The table lists mean nearest-neighbour distance and density for 11 crystals of two elements. All values were calculated at the non-SCC DFTB level with DFTB+.

| crystal | mean nearest-neighbour distance (Å) | density (g/cm³) |
|---|---|---|
| SiO2 (P6_3/mmc) | 1.58 | 2.05 |
| SiO2 (Fd-3m) | 1.58 | 2.05 |
| SiO2 (P6_522) | 1.58 | 1.93 |
| SiO2 (Cmce) | 1.58 | 2.02 |
| SiO2 (Fddd) | 1.59 | 2.54 |
| SiO2 (P4_12_12) | 1.60 | 2.46 |
| SiO2 (I-42d) | 1.60 | 2.36 |
| SiO2 (R32) | 1.60 | 2.20 |
| SiC2 (P3m1) | 1.73 | 3.15 |
| SiC (P-6m2) | 1.77 | 3.02 |
| SiC (Pmma) | 1.89 | 2.97 |

Crystals with a larger mean nearest-neighbour distance mostly have a higher density as well. SiO2 (I-42d) breaks the pattern when set beside SiO2 (Fddd). Its mean nearest-neighbour distance is larger (1.60 Å against 1.59 Å). Its density, however, is lower (2.36 g/cm³ against 2.54 g/cm³).

Of all entries, SiC2 has the highest density, 3.15 g/cm³. SiO2 (P6_522) has the lowest one, 1.93 g/cm³. Averaged over the 3 crystals that contain carbon, the density is 3.05 g/cm³. For the rest it is 2.20 g/cm³. The mean nearest-neighbour distance of SiO2 (P6_3/mmc) (1.58 Å) is close to that of SiO2 (Fddd) (1.59 Å). The density, however, is 2.05 g/cm³ for SiO2 (P6_3/mmc) and 2.54 g/cm³ for SiO2 (Fddd).